Calculated density and volume per atom of crystals that contain tin

For 9 crystals that contain tin, the density and volume per atom given below were obtained from PBEsol calculations performed with the unnamed code. Only the mean atomic mass is taken directly from the formula rather than from the calculations.

| crystal | density (g/cm³) | volume per atom (Å³) | mean atomic mass (u) |
|---|---|---|---|
| Ge2Sn (P6_3/mmc) | 6.9 | 21.1 | 87.99 |
| Ge2Sn (Fddd) | 6.9 | 21.1 | 87.99 |
| SnSe (rock salt) | 6.2 | 26.3 | 98.84 |
| Sn4SeS3 (P2_1) | 5.6 | 24.0 | 81.25 |
| GeSn2 (fluorite) | 6.4 | 26.9 | 103.35 |
| GeSn3O8 (Immm) | 6.7 | 11.5 | 46.40 |
| Pt3Sn (Cu3Au type) | 18.2 | 16.1 | 175.99 |
| CsSnI3 (P4/mbm) | 4.6 | 45.3 | 126.46 |
| SnTe (zinc blende) | 4.6 | 44.4 | 123.16 |

- The volume per atom ranges from 11.5 Å³ for GeSn3O8 to 45.3 Å³ for CsSnI3.
- The volume per atom tends to be smaller where the density is higher, although the trend is not strict.
- An exception is GeSn2: its density (6.4 g/cm³) is higher than that of Sn4SeS3 (5.6 g/cm³), yet its volume per atom (26.9 Å³) is larger than that of Sn4SeS3 (24.0 Å³).
- Density equals the mean atomic mass divided by the volume per atom. For GeSn2, the larger volume per atom is outweighed by a mean atomic mass of 103.35 u, compared with 81.25 u for Sn4SeS3, and GeSn2 is therefore the denser crystal.
- For the 4 crystals that contain germanium, the mean volume per atom amounts to 20.1 Å³. The remaining crystals average 31.2 Å³.